## Table of transverse speed of sound, maximum zone-centre phonon frequency without LO shift and electron–phonon coupling constant for crystals that contain nitrogen

The table lists transverse speed of sound, maximum zone-centre phonon frequency without LO shift and electron–phonon coupling constant for 10 crystals that contain nitrogen, calculated with PBEsol in the unnamed plane-wave code.

```
crystal	transverse speed of sound (km/s)	max. phonon at Γ, no LO shift (cm⁻¹)	electron–phonon coupling λ
Ta2MoCN2 (Amm2)	3.9	765.9	0.195
Nb3MoN4 (Pmm2)	4.8	655.0	0.244
Ta2VCN2 (P3m1)	4.2	692.6	0.307
Hf3CuN4 (Pm-3m)	3.5	557.4	0.396
NbW2CN2 (Cm)	4.3	675.9	0.434
Ta2Nb2CN (P3m1)	3.3	653.0	0.437
Nb2W2CN (P4mm)	3.7	650.5	0.531
Zr3HfN4 (P4/mmm)	4.3	528.6	0.688
HfMo3N4 (P-6m2)	3.6	636.9	1.215
ZrHf2TaN4 (I-4m2)	3.6	572.1	1.316
```

Crystals with a higher maximum zone-centre phonon frequency without LO shift mostly have a smaller electron–phonon coupling constant. Nb2W2CN is an exception: its maximum zone-centre phonon frequency without LO shift is higher than that of Hf3CuN4 (650.5 cm⁻¹ against 557.4 cm⁻¹), yet its electron–phonon coupling constant is larger (0.531 against 0.396). Of all entries, ZrHf2TaN4 has the largest electron–phonon coupling constant and Ta2MoCN2 the smallest electron–phonon coupling constant, at 1.316 and 0.195.